**Point defects in crystals that contain niobium: distance to the site's neighbours, change in volume per atom, maximum gap near the Fermi level and substitution energy**

We calculated the distance to the site's neighbours, change in volume per atom, maximum gap near the Fermi level and substitution energy of 13 point defects in crystals that contain niobium with PBEsol. The calculations used the unnamed code. The table gives the results.

```
crystal	crystal structure	defect	mean distance to neighbours (Å)	change in volume (%)	max. gap near the Fermi level (eV)	substitution energy (eV)
Ta3NbO10	Amm2	As-doped, cell of 28 atoms	2.6106	-0.6	0.763	5.89
LiNbO3	R3c	Au-doped, cell of 40 atoms	2.5216	2.8	2.297	5.52
K3Ta2NbO9	P4/mmm	Cl-doped, cell of 60 atoms	2.4033	1.9	1.701	2.99
ScNbO4	P2/c	Y-doped, cell of 24 atoms	2.2362	2.1	3.555	-0.16
Y2TaNbO8	C2	F-doped, cell of 24 atoms	2.0925	0.5	3.227	0.78
LiNbO2	P6_3/mmc	V-doped, cell of 32 atoms	2.0655	-1.7	1.365	0.32
TaNbO5	Pm	H-doped, cell of 28 atoms	1.9582	-0.6	1.992	3.84
Ba3Nb2O8	R-3m	Sn-doped, cell of 26 atoms	1.9535	0.4	3.689	7.13
KNbO3	Amm2	Mo-doped, cell of 30 atoms	1.9440	-2.2	1.356	2.67
MgTaNbO6	P-42_1m	W-doped, cell of 36 atoms	1.9398	-0.1	2.249	2.51
Ca2Nb2O7	Fd-3m	Mo-doped, cell of 44 atoms	1.9390	-0.4	1.109	3.18
TaNbAl2O8	Cm	Ge-doped, cell of 36 atoms	1.9058	0.7	3.709	5.36
LaNbO4	I4_1/a	Re-doped, cell of 48 atoms	1.8509	0.0	2.602	5.66
```

The maximum gap near the Fermi level is largest for Ge-doped TaNbAl2O8, at 3.709 eV, and smallest for As-doped Ta3NbO10, at 0.763 eV. In most cases, a larger maximum gap near the Fermi level goes with a larger change in volume per atom. Compare Sn-doped Ba3Nb2O8 with Au-doped LiNbO3. The maximum gap near the Fermi level of Sn-doped Ba3Nb2O8 is larger, at 3.689 eV against 2.297 eV. But its change in volume per atom is smaller, at 0.4 % against 2.8 %. Re-doped LaNbO4 and Cl-doped K3Ta2NbO9 form another counterexample. The maximum gap near the Fermi level of Re-doped LaNbO4 is larger (2.602 eV against 1.701 eV), while its change in volume per atom is smaller (0.0 % against 1.9 %). Defect energies are for neutral defects, with atoms exchanged with the pure elements.